Calculated values of volume per atom and density are tabulated for 18 crystals of three elements. The method is PBE and the program VASP 6.6.1. The mean atomic mass is not a calculated result. It follows from the formula.

| crystal | structure | volume per atom (Å³) | mean atomic mass (u) | density (g/cm³) |
|---|---|---|---|---|
| Mg4TiN | F-43m | 26.71 | 26.52 | 1.6 |
| BeTeS4 | I-4 | 24.73 | 44.14 | 3.0 |
| Ti3CuBr | P4/mmm | 22.95 | 57.41 | 4.2 |
| ZrAl2N3 | P3m1 | 12.31 | 31.20 | 4.2 |
| GaInTe3 | P6mm | 44.30 | 113.47 | 4.3 |
| ZnCdH4 | P4/mmm | 10.93 | 30.30 | 4.6 |
| MgTi2N3 | P4/mmm | 9.51 | 27.01 | 4.7 |
| ScGaTe3 | R-3m | 34.31 | 99.50 | 4.8 |
| Al3InN4 | Cmmm | 9.64 | 31.47 | 5.4 |
| La2Y2O | P4/mmm | 26.22 | 94.33 | 6.0 |
| LaPSe4 | F-43m | 22.34 | 80.96 | 6.0 |
| Sn2TeSe | P4/mmm | 30.45 | 111.00 | 6.1 |
| LaYN2 | P4/nmm | 16.57 | 63.96 | 6.4 |
| Ni2CuO3 | I4/mmm | 9.43 | 38.15 | 6.7 |
| Sn2AsSe | P4/mmm | 24.17 | 97.83 | 6.7 |
| Hf2TiTe5 | P3m1 | 30.22 | 130.36 | 7.2 |
| Hf2TiB2 | P6/mmm | 16.27 | 85.29 | 8.7 |
| Ta3BN3 | P4mm | 11.81 | 85.10 | 12.0 |

There is a general tendency for the volume per atom to increase with the mean atomic mass. Compare Ta3BN3 with Mg4TiN: the mean atomic mass is 85.10 u and 26.52 u respectively, so Ta3BN3 has the higher mean atomic mass, yet its volume per atom is smaller (11.81 Å³ against 26.71 Å³). The tendency also fails for Hf2TiB2 and BeTeS4. Although Hf2TiB2 has the higher mean atomic mass of the two (85.29 u, against 44.14 u for BeTeS4), its volume per atom is smaller: 16.27 Å³ as opposed to 24.73 Å³. GaInTe3 has the largest volume per atom in the table (44.30 Å³) and Ni2CuO3 the smallest (9.43 Å³).